## Computed density, maximum zone-centre phonon frequency without LO shift and lattice parameter a for a set of crystals of the CsCl type

We calculated the density, maximum zone-centre phonon frequency without LO shift and lattice parameter a of 11 crystals of the CsCl type with LDA, using SIESTA, and collect the results in the table below. The mean atomic mass is included for reference and is fixed by the formula, independent of the calculations.

<table>
<tr><th>crystal</th><th>density (g/cm³)</th><th>max. phonon at Γ, no LO shift (cm⁻¹)</th><th>a (Å)</th><th>mean atomic mass (u)</th></tr>
<tr><td>NiB</td><td>7.619</td><td>349</td><td>2.4743</td><td>34.8</td></tr>
<tr><td>AlNi</td><td>6.248</td><td>315</td><td>2.8344</td><td>42.8</td></tr>
<tr><td>AgF</td><td>8.505</td><td>184</td><td>2.9150</td><td>63.4</td></tr>
<tr><td>CuPd</td><td>11.228</td><td>227</td><td>2.9293</td><td>85.0</td></tr>
<tr><td>AlPt</td><td>13.059</td><td>233</td><td>3.0452</td><td>111.0</td></tr>
<tr><td>NbCu</td><td>9.062</td><td>173</td><td>3.0605</td><td>78.2</td></tr>
<tr><td>MgPd</td><td>7.215</td><td>255</td><td>3.1102</td><td>65.4</td></tr>
<tr><td>TaPd</td><td>15.055</td><td>103</td><td>3.1648</td><td>143.7</td></tr>
<tr><td>AuMo</td><td>15.195</td><td>130</td><td>3.1752</td><td>146.5</td></tr>
<tr><td>AuW</td><td>19.688</td><td>109</td><td>3.1787</td><td>190.4</td></tr>
<tr><td>YRh</td><td>8.421</td><td>151</td><td>3.3568</td><td>95.9</td></tr>
</table>

With a lattice parameter a of 3.3568 Å, YRh stands at the upper end of the range, while NiB, at 2.4743 Å, marks the lower end. The mean atomic mass and the lattice parameter a are positively correlated: where the mean atomic mass is higher, the lattice parameter a is usually larger too. For CuPd and MgPd the trend is reversed: CuPd has the higher mean atomic mass of the two (85.0 u against 65.4 u), while its lattice parameter a is smaller (2.9293 Å against 3.1102 Å).